What follows is a table of 11 crystals that contain zinc. For each, the bulk modulus, Young's modulus and density come from calculations with SevenNet-l3i5, carried out in SevenNet.

```
crystal	structure	bulk modulus (GPa)	Young's modulus (GPa)	density (g/cm³)
ZnCoPdPt	Pmm2	138.2	105.20	12.4
MgHfZn3O6	R3m	134.8	129.27	6.1
Zn2TeSe	P3m1	49.7	52.84	5.2
Sc2ZnO4	R3m	148.8	149.17	4.1
Zn2Al2GaInO8	C2/m	167.6	201.38	5.4
Ba3ZnP2O	P4/mmm	38.1	36.64	4.2
Mg2Zn2Cd2S5O	Cm	61.1	54.46	3.8
Mg2ZnGeO4	P4mm	40.5	50.79	4.2
ZnGa2In2CuO8	Pm	145.0	121.25	6.1
MgZn2Cd3O6	Cm	105.0	74.35	5.6
Zn6Al3GaO12	Cm	164.4	134.12	5.0
```

As a rule of thumb, the Young's modulus follows the bulk modulus here. A crystal whose bulk modulus is higher mostly has a Young's modulus that is higher. Compare ZnCoPdPt and MgHfZn3O6: the bulk modulus is higher for ZnCoPdPt (138.2 GPa, against 134.8 GPa), while the Young's modulus is lower (105.20 GPa, against 129.27 GPa). Whether every crystal listed here can actually be made is a question these calculations do not answer, and some of them have so far existed only in theory.